For each of 8 lead vacancies, the maximum shift of a host atom and outward shift of the neighbours were calculated with PET-OMat-S, using UPET, and are entered in the table.

| crystal | crystal structure | defect | max. shift of a host atom (Å) | mean outward shift of neighbours (Å) |
|---|---|---|---|---|
| InPt5Pb | P4/mmm | Pb vacancy, cell of 27 atoms | 0.1 | −0.05 |
| Pb7TeSe5S | R3m | Pb vacancy (site 5 of 7), cell of 41 atoms | 0.1 | 0.10 |
| Li2GePbS4 | I-42m | Pb vacancy, cell of 31 atoms | 0.2 | 0.10 |
| GePbC2 | P-4m2 | Pb vacancy, cell of 31 atoms | 0.2 | 0.03 |
| SnPb2Se3 | P-3m1 | Pb vacancy, cell of 23 atoms | 0.2 | 0.18 |
| PbF2 | R-3m | Pb vacancy, −3% biaxial strain in the (111) plane, cell of 23 atoms | 0.4 | 0.39 |
| HfPbO3 | Pbam | Pb vacancy (8-fold site), cell of 39 atoms | 0.5 | 0.14 |
| GePb2 | I-4m2 | Pb vacancy (next to 4 Ge), cell of 29 atoms | 1.2 | −1.05 |

Plotted against the outward shift of the neighbours, the maximum shift of a host atom would show no clear pattern for these entries.